## Results for point defects in crystals that contain selenium: change in volume per atom and distance to the site's neighbours

For 9 point defects in crystals that contain selenium, the table lists change in volume per atom and distance to the site's neighbours. These are calculated values, obtained with PET-MAD-S 1.6 in UPET 0.3.1.

```
crystal      crystal structure                                                               defect  change in volume (%)  mean distance to neighbours (Å)
SnPb4Se5                  R-3m                                                               20% Bi                  3.08                           3.2041
AgBiSe2                   R-3m                                                             12.5% Sb                  1.28                           2.9762
CdSe                 rock salt                                           In-doped, cell of 54 atoms                  0.11                           2.7950
Cd7HgTe2Se6               Amm2                                           As-doped, cell of 32 atoms                 -0.04                           2.5634
Zn2Cd2SeS3                  Pm                                                             12.5% In                  0.37                           2.5163
Cd2TeSe                    R3m  P-doped, −2.4% biaxial strain in the (0001) plane, cell of 28 atoms                 -1.46                           2.4777
HgSe               zinc blende                                           Al-doped, cell of 32 atoms                 -1.47                           2.4414
ZnCu2GeSe4               I-42m                                           Al-doped, cell of 32 atoms                  0.38                           2.4388
Cu2SeBr                    R3m                                                               25% Cl                 -1.76                           2.3935
```

The distance to the site's neighbours ranges from 2.3935 Å for Cu2SeBr with 25% Cl up to 3.2041 Å for SnPb4Se5 with 20% Bi. The table suggests that the distance to the site's neighbours tends to be larger in crystals whose change in volume per atom is larger, at least as a rule. Take Al-doped ZnCu2GeSe4 and As-doped Cd7HgTe2Se6, which do not fit: the change in volume per atom of Al-doped ZnCu2GeSe4 is larger (0.38 %, against -0.04 % for As-doped Cd7HgTe2Se6), whilst its distance to the site's neighbours is smaller (2.4388 Å, against 2.5634 Å).